For 16 films with (001) faces, the work function, mean nearest-neighbour distance and surface energy were calculated with PBE using the unnamed code, and the results are collected in the following table.

| crystal | crystal structure | film | work function (eV) | mean nearest-neighbour distance (Å) | surface energy (J/m²) |
|---|---|---|---|---|---|
| NaTl(001) | Fd-3m | 13.4 Å | 3.00 | 3.342 | 0.34 |
| Cr3Te4(001) | C2/m | 18.4 Å | 4.76 | 2.700 | 0.78 |
| Cd2Ni3Sn2(001) | C2/m | 14.7 Å | 4.21 | 2.572 | 0.80 |
| SrSi2(001) | P4_132 | 8.2 Å | 3.58 | 2.609 | 0.83 |
| RuS2(001) | Pnnm | 3.6 Å | 5.33 | 2.209 | 0.90 |
| Al6Co(001) | C2/m | 12.7 Å | 4.03 | 2.596 | 0.94 |
| Mn2AlSb(001) | P2_1 | 9.9 Å | 4.15 | 2.583 | 0.98 |
| Ti6CN5(001) | Cmmm | 6.4 Å | 2.91 | 2.072 | 1.18 |
| NbC(001) | rock salt | 6.7 Å | 3.52 | 2.170 | 1.43 |
| HfNi4As2(001) | P4_2/mnm | 7.5 Å | 4.58 | 2.393 | 1.50 |
| HfN(001) | rock salt | 9.1 Å | 2.30 | 2.196 | 1.50 |
| TiC(001) | rock salt | 10.7 Å | 4.59 | 2.127 | 1.64 |
| Zr3HfO8(001) | Immm | 3.5 Å | 5.72 | 2.060 | 1.81 |
| RuSi(001) | P2_13 | 21.3 Å | 4.66 | 2.397 | 2.10 |
| HfVN2(001) | Pmmn | 10.2 Å | 3.64 | 2.126 | 2.31 |
| HfTa2C3(001) | Immm | 9.6 Å | 4.29 | 2.212 | 3.64 |

Among all entries, the largest mean nearest-neighbour distance is found for NaTl(001) and the smallest mean nearest-neighbour distance for Zr3HfO8(001), with values of 3.342 Å and 2.060 Å respectively. In these crystals, a higher surface energy generally goes along with a smaller mean nearest-neighbour distance. Comparing RuSi(001) with Ti6CN5(001) shows a departure from the tendency: RuSi(001) has the higher surface energy (2.10 J/m² versus 1.18 J/m²) but the larger mean nearest-neighbour distance (2.397 Å versus 2.072 Å).